Here we have 7 crystals of space group C2. For each one, the volume per atom, density, Young's modulus and transverse speed of sound were calculated with PBE in CP2K.

| crystal | volume per atom (Å³) | density (g/cm³) | Young's modulus (GPa) | transverse speed of sound (km/s) |
|---|---|---|---|---|
| Ge2Se3S | 28.45 | 4.03 | 28 | 1.7 |
| Ti2GeO6 | 17.58 | 2.77 | 32 | 2.3 |
| Si2GeO6 | 13.31 | 3.12 | 82 | 3.4 |
| Zn2Ge2As3P | 22.98 | 4.80 | 91 | 2.7 |
| Zn2Ge2AsP3 | 21.44 | 4.30 | 109 | 3.2 |
| Si5Ge6Sn | 23.27 | 4.13 | 121 | 3.5 |
| LaYSi2O7 | 14.04 | 4.26 | 122 | 3.3 |

- LaYSi2O7 has the highest Young's modulus here, 122 GPa. Ge2Se3S has the lowest, 28 GPa.
- The transverse speed of sound and the Young's modulus tend to move together. A higher transverse speed of sound usually comes with a higher Young's modulus. There can be exceptions.
- Compare Si2GeO6 with Zn2Ge2AsP3. The transverse speed of sound is 3.4 km/s for Si2GeO6 and 3.2 km/s for Zn2Ge2AsP3. The Young's modulus is 82 GPa for Si2GeO6 and 109 GPa for Zn2Ge2AsP3. So here the trend breaks, since the Young's modulus of Si2GeO6 is lower.
- Group the crystals. The 3 that contain silicon have a mean Young's modulus of 108 GPa. The remaining ones have a mean of 65 GPa.